Crystals of space group I4/mmm: extinction coefficient at 589 nm, density and mean nearest-neighbour distance

Calculations with r2SCAN in VASP 6.6.1 gave the extinction coefficient at 589 nm, density and mean nearest-neighbour distance of 10 crystals of space group I4/mmm, which are listed in the table.

| crystal | extinction coefficient at 589 nm | density (g/cm³) | mean nearest-neighbour distance (Å) |
|---|---|---|---|
| Ca2GeO4 | 0.000 | 4.4 | 1.9903 |
| BaTa2Bi2O9 | 0.000 | 9.2 | 2.1172 |
| BaPdPb2O4 | 0.381 | 8.9 | 2.2658 |
| Ba2PdPbO4 | 1.391 | 7.7 | 2.2891 |
| Ba3PdO4 | 0.000 | 6.7 | 2.3055 |
| VCu8 | 3.895 | 8.6 | 2.5135 |
| Ge3Te2Se | 5.950 | 6.1 | 2.8751 |
| Cd3Te2Se | 0.611 | 7.0 | 2.8916 |
| Sn3Te2Se | 5.156 | 6.2 | 3.0703 |
| Pb3Te2Se | 3.266 | 8.0 | 3.1496 |

- For the series Ge3Te2Se 5.950, Sn3Te2Se 5.156, Pb3Te2Se 3.266, where one element was replaced by the next heavier one in its group each time, the extinction coefficient at 589 nm fell throughout.
- A higher extinction coefficient at 589 nm tended to go with a larger mean nearest-neighbour distance in this table.
- An example that did not follow was Ge3Te2Se against Pb3Te2Se. The extinction coefficient at 589 nm was 5.950 for Ge3Te2Se and 3.266 for Pb3Te2Se, yet the mean nearest-neighbour distance of Ge3Te2Se (2.8751 Å) was smaller than that of Pb3Te2Se (3.1496 Å).
- Likewise, BaPdPb2O4 had a higher extinction coefficient at 589 nm than Ba3PdO4, 0.381 compared with 0.000. Its mean nearest-neighbour distance, at 2.2658 Å, was nevertheless smaller than the 2.3055 Å recorded for Ba3PdO4.
- Averaged over the 5 crystals that contain oxygen, the extinction coefficient at 589 nm was 0.354. For the remaining crystals the mean was 3.776.